All values in the table are calculated results: the Young's modulus and volume per atom of 16 crystals that contain tin, obtained with optB88-vdW in CP2K.

```
crystal	structure	Young's modulus (GPa)	volume per atom (Å³)
GeSnN2	R-3m	179.40	13.7
TiPdSn	half-Heusler	116.53	20.3
LuPd2Sn	Heusler	87.71	19.2
CsSnICl2	P4/mmm	23.64	40.2
SnPb3Te4	Pm-3m	58.21	35.9
SnSe2	CdI2 type	42.90	27.3
ZrPdSn	half-Heusler	136.99	22.1
Si7Ge4Sn3	Cm	110.89	24.6
HfSnS4	P-3m1	61.05	22.9
SnO	rock salt	79.10	17.3
HfSnSe4	P-3m1	49.18	26.5
GeSn2Te2Se	P-3m1	72.49	30.6
SiSnC2	P-4m2	300.19	13.3
HfSn3SeS7	Pm	49.30	23.9
SnPbO3	cubic perovskite	202.19	14.2
TaSnS4	P2/m	60.45	22.5
```

Of all the crystals in the table, CsSnICl2 has the largest volume per atom (40.2 Å³) and SiSnC2 the smallest (13.3 Å³). Most of the time, the crystals whose volume per atom is larger are the ones whose Young's modulus is lower. One case that goes against this is GeSn2Te2Se compared with HfSn3SeS7. With a volume per atom of 30.6 Å³ against 23.9 Å³, GeSn2Te2Se has the larger volume per atom, but its Young's modulus of 72.49 GPa is higher than the 49.30 GPa of HfSn3SeS7.